The work function, density of states near the Fermi level and surface energy shown below were computed for 11 films with (010) faces using PBEsol in VASP.

| crystal | crystal structure | film | work function (eV) | DOS within 0.2 eV of the Fermi level (states/eV per atom) | surface energy (J/m²) |
|---|---|---|---|---|---|
| Zr4CN(010) | Cmmm | 11.5 Å | 3.225 | 0.795 | 2.096 |
| MnCoSi(010) | Pnma | 5.4 Å | 4.736 | 0.756 | 2.725 |
| Fe5CoNi2(010) | Cmm2 | 7.7 Å | 4.912 | 1.044 | 2.628 |
| W3Si4Ge2(010) | C2/m | 9.2 Å | 4.524 | 0.528 | 2.293 |
| SiGeP2(010) | Cm | 5.2 Å | 5.077 | 0.497 | 1.040 |
| CaZrCo4Si4(010) | C2/m | 7.6 Å | 4.321 | 0.689 | 2.356 |
| V2C(010) | Pbcn | 11.4 Å | 3.619 | 0.812 | 3.706 |
| NiPdGe2(010) | Pmn2_1 | 11.2 Å | 4.636 | 0.436 | 1.671 |
| V2CoSe4(010) | C2/m | 5.0 Å | 4.993 | 0.568 | 0.681 |
| MoCS(010) | Cmc2_1 | 20.2 Å | 4.850 | 0.411 | 1.079 |
| Ta2WMoSi8(010) | Cmm2 | 4.0 Å | 4.464 | 0.989 | 2.445 |

Among these crystals, V2C(010) has the highest surface energy, at 3.706 J/m², while V2CoSe4(010) has the lowest, at 0.681 J/m². In most cases, a crystal with a higher surface energy than another also has a higher density of states near the Fermi level. Not every pair follows this pattern. Although NiPdGe2(010) has a higher surface energy than V2CoSe4(010), 1.671 J/m² versus 0.681 J/m², its density of states near the Fermi level of 0.436 states/eV per atom is lower than that of V2CoSe4(010), which is 0.568 states/eV per atom.